## Computed bulk modulus, transverse speed of sound and Young's modulus of crystals of space group Pmmm

The following table reports calculated values of the bulk modulus, transverse speed of sound and Young's modulus for 13 crystals of space group Pmmm, obtained at the PBEsol level in VASP.

```
crystal,bulk modulus (GPa),transverse speed of sound (km/s),Young's modulus (GPa)
ZrTa3C4,316.56,4.2,540.5
ScHfB4,233.01,5.6,526.2
CoNiW2,296.32,2.9,343.9
Al4NiIr2Ru,221.62,3.4,311.3
FeNi2Pt,231.30,2.6,236.0
TiTaCoRu,226.90,2.7,218.0
CoNiCu2,195.08,2.8,190.8
Ta2AlCu,182.38,2.4,190.2
AlCuIr,158.93,2.5,163.9
Nb2AlCu,165.59,2.8,154.1
AlNiCu,128.65,3.0,140.9
AlCuAgPt,170.57,2.1,138.0
Mg3CdTe2Se2,57.97,2.6,86.4
```

The Young's modulus spans the range from 86.4 GPa for Mg3CdTe2Se2 to 540.5 GPa for ZrTa3C4. In most of these crystals a higher Young's modulus is matched by a higher bulk modulus, although this holds as a tendency rather than a rule. One departure from the trend concerns AlCuIr and AlCuAgPt. Although the Young's modulus of AlCuIr is higher, at 163.9 GPa compared with 138.0 GPa, its bulk modulus is lower, 158.93 GPa against 170.57 GPa. The 6 crystals that contain copper have a mean Young's modulus of 163.0 GPa, compared with 323.2 GPa for the remainder.